### Results for the electron mean free path at 300 K, basal-plane phonon-limited resistivity at 300 K, formation energy and electron–phonon coupling constant of crystals that contain carbon

We calculated the electron mean free path at 300 K, basal-plane phonon-limited resistivity at 300 K, formation energy and electron–phonon coupling constant of 14 crystals that contain carbon with PBEsol, using the unnamed code, and collected the results in the table below.

| crystal | structure | electron mean free path at 300 K (nm) | basal-plane phonon-limited resistivity at 300 K (μΩ cm) | formation energy (eV/atom) | electron–phonon coupling λ |
|---|---|---|---|---|---|
| TiRuWC | P6_3mc | 3 | 31.91 | -0.3672 | 0.69 |
| V3WSi2C2 | P3m1 | 4 | 30.76 | -0.4848 | 0.60 |
| TiMoSiC | P6_3mc | 6 | 29.91 | -0.6262 | 0.42 |
| TaRuWC | P-6m2 | 3 | 29.75 | -0.2192 | 0.64 |
| Li2YB2C | I4/mmm | 6 | 27.86 | -0.1797 | 0.52 |
| Nb6CN2 | P-31m | 7 | 26.09 | -0.9106 | 0.32 |
| TaNb4C2N3 | P-6m2 | 6 | 19.83 | -0.9102 | 0.36 |
| Ta2NbC3 | P-3m1 | 4 | 17.43 | -0.6711 | 0.76 |
| HfTa2C3 | P-3m1 | 6 | 17.09 | -0.8217 | 0.57 |
| TaNbC2 | P4/nmm | 4 | 16.95 | -0.6645 | 0.81 |
| ZrHf2C3 | P-3m1 | 23 | 14.96 | -0.9817 | 0.18 |
| TiTa2AlC2 | P6_3/mmc | 11 | 14.90 | -0.7448 | 0.25 |
| Ti2CS | P6_3/mmc | 21 | 13.86 | -1.4040 | 0.11 |
| Ti3C2N | P-3m1 | 11 | 10.82 | -1.2885 | 0.32 |

The formation energy tended to fall as the electron mean free path at 300 K rose. Against this tendency, the electron mean free path at 300 K of Li2YB2C (6 nm) exceeded that of Ta2NbC3 (4 nm), while the formation energy of Li2YB2C, at -0.1797 eV/atom, was higher than that of Ta2NbC3, at -0.6711 eV/atom. The trend was likewise not followed by TiTa2AlC2 relative to TaNb4C2N3. The electron mean free path at 300 K was 11 nm for TiTa2AlC2 and 6 nm for TaNb4C2N3, while the formation energy was -0.7448 eV/atom for TiTa2AlC2 and -0.9102 eV/atom for TaNb4C2N3, so a longer electron mean free path at 300 K was paired with a formation energy that was higher. Grouping the crystals showed a mean formation energy of -0.3571 eV/atom for the 3 that contain tungsten, against -0.8366 eV/atom for all others.